Computed values for crystals that contain nitrogen: density of states near the Fermi level and maximum atomic spin moment

Using LDA as implemented in Quantum ESPRESSO, the density of states near the Fermi level and maximum atomic spin moment were computed for 12 crystals that contain nitrogen. The table summarizes these values. The atomic positions and cell shapes were optimized in advance with another method, PBEsol. The mean atomic mass needs no calculation, since it is determined by the formula of each crystal.

```
crystal	DOS within 0.2 eV of the Fermi level (states/eV per atom)	mean atomic mass (u)	max. spin moment of an atom (μB)
Hf3CrN4 (Pm-3m)	0.346	80.44	2.47
Ta2CrN3 (P-62m)	0.357	75.99	1.31
La2MoN2O2 (P-6m2)	0.468	61.97	0.37
KVCuN2 (P-4m2)	0.483	36.32	0.06
RbVCuN2 (P-4m2)	0.504	45.59	0.01
ZrTiMo2N4 (P3m1)	0.519	48.38	0.00
TiTa2CN2 (P-6m2)	0.680	74.97	0.00
AlFe3N4 (R3m)	0.701	31.32	0.00
Mn2Zn2N (Cmmm)	0.873	50.93	1.29
CrN (rock salt)	0.983	33.00	1.35
Cr4C3N (Pm-3m)	1.018	32.25	1.07
Fe4N (Pm-3m)	1.139	47.48	2.65
```

Little separates ZrTiMo2N4 and Fe4N in mean atomic mass (48.38 u and 47.48 u), but their maximum atomic spin moment clearly differs, at 0.00 μB and 2.65 μB respectively. For the crystals listed, the mean atomic mass and the maximum atomic spin moment appear to vary independently of each other. The 4 crystals that contain chromium have a mean maximum atomic spin moment of 1.55 μB, compared with 0.55 μB for the others.